## Calculated volume per atom, maximum zone-centre phonon frequency without LO shift and minimum optical phonon frequency: crystals of space group P-4m2 that contain arsenic

Let me start with what is in the table: 6 crystals of space group P-4m2 that contain arsenic and their volume per atom, maximum zone-centre phonon frequency without LO shift and minimum optical phonon frequency, each value from a VASP 6.6.1 calculation with r2SCAN.

| crystal | volume per atom (Å³) | max. phonon at Γ, no LO shift (cm⁻¹) | min. optical phonon at Γ (cm⁻¹) |
|---|---|---|---|
| In4AsP3 | 26.40 | 327.34 | 53.1 |
| Ga4AsP3 | 20.83 | 382.24 | 91.4 |
| Al5GaAs6 | 22.85 | 396.65 | 56.5 |
| Ga2AsN | 16.49 | 469.13 | 119.2 |
| Al4AsP3 | 21.05 | 469.65 | 103.4 |
| GaBAs2 | 17.97 | 614.79 | 124.0 |

If we look down the volume per atom column, In4AsP3 has the largest volume per atom, 26.40 Å³, while Ga2AsN has the smallest volume per atom, 16.49 Å³. On the whole, volume per atom and minimum optical phonon frequency pull in opposite directions, in the sense that crystals whose volume per atom is larger mostly have a lower minimum optical phonon frequency.

Not every pair fits. With 21.05 Å³, Al4AsP3 has a larger volume per atom than Ga4AsP3 (20.83 Å³), and still its minimum optical phonon frequency of 103.4 cm⁻¹ is higher than that of Ga4AsP3, 91.4 cm⁻¹. Here's one grouping: 3 crystals that contain phosphorus, with a mean volume per atom of 22.76 Å³, and the others, with a mean of 19.10 Å³.